The formation energy, mean nearest-neighbour distance, degree of spin polarisation near the Fermi level and density of states near the Fermi level of 11 crystals that contain iron follow, all computed in the unnamed code with PBEsol. Calculations like these leave open whether each crystal can actually be made. Some are purely hypothetical.

```
crystal,formation energy (eV/atom),mean nearest-neighbour distance (Å),degree of spin polarisation (%),DOS within 0.2 eV of the Fermi level (states/eV per atom)
FeMoGe (P-62m),-0.11,2.435,3.60,1.0
Cr3Fe3Sn2 (P-6m2),0.17,2.444,14.79,0.8
Al5FeCu4 (C2/m),-0.22,2.433,17.79,0.4
Mn3FeNi3Pt (P-4m2),0.01,2.513,19.76,1.1
FeNiP4 (P2/m),-0.57,2.207,21.57,0.2
Fe2SiGe (P2_1),-0.39,2.302,33.99,1.0
Mn2Fe2Co (I4mm),0.08,2.399,45.45,1.0
MnFeB2 (Pmn2_1),-0.51,1.961,51.41,0.5
CaFeO2 (P4/mmm),-2.08,2.025,54.67,0.4
SrFeTeO (Cmcm),-1.13,2.244,56.92,0.6
La2TiFeO6 (P4/mmm),-2.91,2.056,59.80,0.4
```

Across the table, mean nearest-neighbour distances and degrees of spin polarisation near the Fermi level mostly move in opposite directions. Not every pair follows the rule. The mean nearest-neighbour distance of Mn3FeNi3Pt is larger than that of FeMoGe, 2.513 Å against 2.435 Å, yet its degree of spin polarisation near the Fermi level, 19.76 %, is higher than that of FeMoGe, 3.60 %. The mean degree of spin polarisation near the Fermi level is 57.13 % for the 3 crystals that contain oxygen and 26.05 % for all others.